# Shear modulus, transverse speed of sound and phonon-limited resistivity at 300 K, computed for crystals that contain lithium

Listed are 10 crystals that contain lithium. For each, shear modulus, transverse speed of sound and phonon-limited resistivity at 300 K were calculated with r2SCAN, using the unnamed plane-wave code.

| crystal | structure | shear modulus (GPa) | transverse speed of sound (km/s) | resistivity from phonons at 300 K (μΩ cm) |
|---|---|---|---|---|
| LiLu | CsCl type | 22.2 | 1.870 | 21.4 |
| Li2ZnAl | F-43m | 41.9 | 3.741 | 6.2 |
| Li2TiAl | Heusler | 50.0 | 4.466 | 54.1 |
| LiZn | Fd-3m | 30.3 | 2.672 | 7.3 |
| Li3Cu | Cu3Au type | 11.6 | 2.242 | 14.8 |
| LiAg7 | Fm-3m | 33.4 | 1.894 | 3.0 |
| CaLi | CsCl type | 8.5 | 2.647 | 5.6 |
| LiMg | CsCl type | 18.2 | 3.761 | 6.3 |
| LiAl3 | Cu3Au type | 47.5 | 4.568 | 4.7 |
| LiAl | Fd-3m | 40.7 | 4.803 | 39.3 |

The highest phonon-limited resistivity at 300 K in the table is that of Li2TiAl (54.1 μΩ cm), the lowest that of LiAg7 (3.0 μΩ cm). Phonon-limited resistivity at 300 K and transverse speed of sound show no clear relation in this table. The 4 crystals that contain aluminium have a mean phonon-limited resistivity at 300 K of 26.1 μΩ cm. For the others, the mean is 9.7 μΩ cm.